The values below are calculated with RPBE in SIESTA and cover the electron affinity, ionisation energy, in-plane Young's modulus and mean nearest-neighbour distance of 8 single layers.

| crystal | electron affinity (eV) | ionisation energy (eV) | in-plane Young's modulus (N/m) | mean nearest-neighbour distance (Å) |
|---|---|---|---|---|
| PtSe2 | 4.219 | 5.6 | 61.5 | 2.5732 |
| ZrSe2 | 4.969 | 5.6 | 62.1 | 2.7349 |
| HfSe2 | 4.780 | 5.6 | 66.8 | 2.7167 |
| MoTe2 | 3.832 | 4.8 | 70.5 | 2.7799 |
| BSb | 3.970 | 4.4 | 85.2 | 2.1792 |
| BAs | 3.969 | 4.8 | 111.3 | 1.9847 |
| BP | 4.103 | 5.1 | 131.1 | 1.8822 |
| BN | 1.290 | 5.8 | 275.1 | 1.4608 |

- ZrSe2 has the largest electron affinity in the table (4.969 eV), and BN has the smallest electron affinity (1.290 eV).
- The in-plane Young's modulus mostly decreases as the electron affinity increases: a larger electron affinity usually comes with a lower in-plane Young's modulus.
- The tendency does not hold for BP and MoTe2. With an electron affinity of 4.103 eV, BP exceeds MoTe2 (3.832 eV) in this respect, but its in-plane Young's modulus of 131.1 N/m is higher than that of MoTe2, which is 70.5 N/m.
- Separating the 3 crystals that contain selenium from the rest gives mean values of electron affinity of 4.656 eV and 3.433 eV, respectively.